## Computed transverse speed of sound, mean nearest-neighbour distance and density of states near the Fermi level of crystals that contain nickel

The following table holds the transverse speed of sound, mean nearest-neighbour distance and density of states near the Fermi level of 16 crystals that contain nickel. Each value was obtained from an LDA calculation in VASP 6.6.1.

| crystal | structure | transverse speed of sound (km/s) | mean nearest-neighbour distance (Å) | DOS within 0.2 eV of the Fermi level (states/eV per atom) |
|---|---|---|---|---|
| NiAg5Sn2 | Pmm2 | 1.79 | 2.771 | 0.33 |
| In2Ni3Au | P6/mmm | 2.15 | 2.552 | 0.76 |
| Ni2PdPtSi2 | P3m1 | 2.24 | 2.301 | 0.40 |
| NiPt3 | Cu3Au type | 2.28 | 2.690 | 1.63 |
| YNi2 | cubic Laves | 2.64 | 2.613 | 0.47 |
| Ni3Pd | Cu3Au type | 3.09 | 2.510 | 1.68 |
| Al6NiRu | P-6m2 | 3.11 | 2.454 | 0.35 |
| NiIr3 | P4/mmm | 3.14 | 2.592 | 1.09 |
| Al5Ni2Cu2Pt | P3m1 | 3.14 | 2.406 | 0.32 |
| TiAlNi2 | Heusler | 3.33 | 2.500 | 0.85 |
| NiMo3 | Pm-3n | 3.36 | 2.472 | 1.00 |
| FeCo2Ni | P4/mmm | 3.49 | 2.427 | 1.17 |
| MnNi2 | CdI2 type | 3.58 | 2.405 | 1.64 |
| Ni3Si | Cu3Au type | 3.83 | 2.428 | 0.52 |
| FeNiS4 | P2/m | 4.13 | 2.184 | 0.56 |
| Mn2FeNi | P4/mmm | 4.35 | 2.391 | 1.35 |

The mean nearest-neighbour distance and the transverse speed of sound broadly run in opposite directions. One exception is TiAlNi2. Its mean nearest-neighbour distance of 2.500 Å exceeds the 2.301 Å of Ni2PdPtSi2, but its transverse speed of sound (3.33 km/s) is higher than that of Ni2PdPtSi2 (2.24 km/s).